**Sheets that contain germanium: ionisation energy and band gap**

Listed below are 10 sheets that contain germanium together with their ionisation energy and band gap, as obtained from calculations with rev-vdW-DF2 in VASP.

| crystal | form | ionisation energy (eV) | band gap (eV) |
|---|---|---|---|
| MnGeCl6 | 2 layers | 6.41 | 0.8 |
| Sc2Ge2Se5 | single layer | 6.03 | 0.9 |
| GeSn2Se6 | single layer | 5.98 | 0.3 |
| GeAs | single layer | 5.35 | 1.4 |
| GeBi2Te4 | parallel, Te over Bi | 5.13 | 0.7 |
| GeC | 5 layers | 5.12 | 0.5 |
| GeH | 3 layers | 5.07 | 0.8 |
| Ge6Sn2Se5S3 | single layer | 4.88 | 1.1 |
| GeSnTeSe | 4 layers | 4.83 | 0.6 |
| GeSnTe2 | single layer | 4.65 | 0.7 |

For the crystals considered here, the ionisation energy and the band gap vary largely independently of each other. A similar ionisation energy does not imply a similar band gap. For Sc2Ge2Se5 and GeSn2Se6, the ionisation energy is 6.03 eV and 5.98 eV, respectively, while the band gap is 0.9 eV and 0.3 eV.